For 11 point defects in crystals that contain oxygen I calculated the gap between filled and empty levels and maximum atomic spin moment with r2SCAN, using the unnamed code, and collected the results in the table below. The crystal structures were relaxed beforehand with PBE, not with the method used for these values.

```
crystal    crystal structure                                                              defect  gap between filled and empty levels (eV)  max. spin moment of an atom (μB)
Na2FeO4                 Cmcm                          Na vacancy (6-fold site), cell of 27 atoms                                      0.00                              1.21
NaLaSeO                  R3m                                          As-doped, cell of 52 atoms                                      0.00                              0.40
ZrRuO4                  Cmmm                                          Nb-doped, cell of 24 atoms                                      0.00                              1.16
LiCoO2                  R-3m  Sn-doped, +2% biaxial strain in the (0001) plane, cell of 52 atoms                                      0.00                              0.17
Li2PNO6                  R32                                                              25% Pt                                      0.00                              0.95
Al3GaO6                   Cm                                          Ge-doped, cell of 40 atoms                                      0.36                              0.21
Ti4Bi2O11               C2/m                                          Sn-doped, cell of 34 atoms                                      0.85                              0.12
MgCoO2                Pmn2_1                                 Co-on-Mg antisite, cell of 32 atoms                                      0.86                              2.46
Si3GeO8                 Immm                                          Fe-doped, cell of 36 atoms                                      0.96                              1.57
PbSbClO2                Cmcm                                          Cu-doped, cell of 30 atoms                                      1.41                              0.65
YTaO4                   P2/c                                                             3.12% N                                      1.47                              0.59
```

Although Sn-doped Ti4Bi2O11 and the Co-on-Mg antisite in MgCoO2 nearly match in gap between filled and empty levels (0.85 eV, 0.86 eV), their maximum atomic spin moment values of 0.12 μB and 2.46 μB are clearly apart. For these crystals, knowing the gap between filled and empty levels doesn't tell you much about the maximum atomic spin moment.